I've put the substitution energy and distance to the site's neighbours of 7 nickel-doped crystals into the table below. The figures come from PBEsol calculations run in VASP.

```
crystal     crystal structure                      defect  substitution energy (eV)  mean distance to neighbours (Å)
MgZn3O4                    Pm  Ni-doped, cell of 32 atoms                     2.434                             1.95
In3Ag                P6_3/mmc  Ni-doped, cell of 24 atoms                     0.201                             2.78
Ba2HfTiO6               Fm-3m  Ni-doped, cell of 40 atoms                    10.258                             1.98
ZnCu2GeTe4              I-42m  Ni-doped, cell of 32 atoms                     0.187                             2.45
Fe5Co3                  Im-3m  Ni-doped, cell of 32 atoms                     0.317                             2.44
HfN                 rock salt  Ni-doped, cell of 32 atoms                     3.461                             2.28
Fe7Co                   Im-3m  Ni-doped, cell of 32 atoms                     0.280                             2.44
```

The distance to the site's neighbours ranges from 1.95 Å for Ni-doped MgZn3O4 up to 2.78 Å for Ni-doped In3Ag. There is a general tendency for the substitution energy to be lower where the distance to the site's neighbours is larger. There are exceptions, such as Ni-doped In3Ag compared with Ni-doped ZnCu2GeTe4. The distance to the site's neighbours is larger for Ni-doped In3Ag, at 2.78 Å rather than 2.45 Å, and yet the substitution energy is higher, at 0.201 eV rather than 0.187 eV.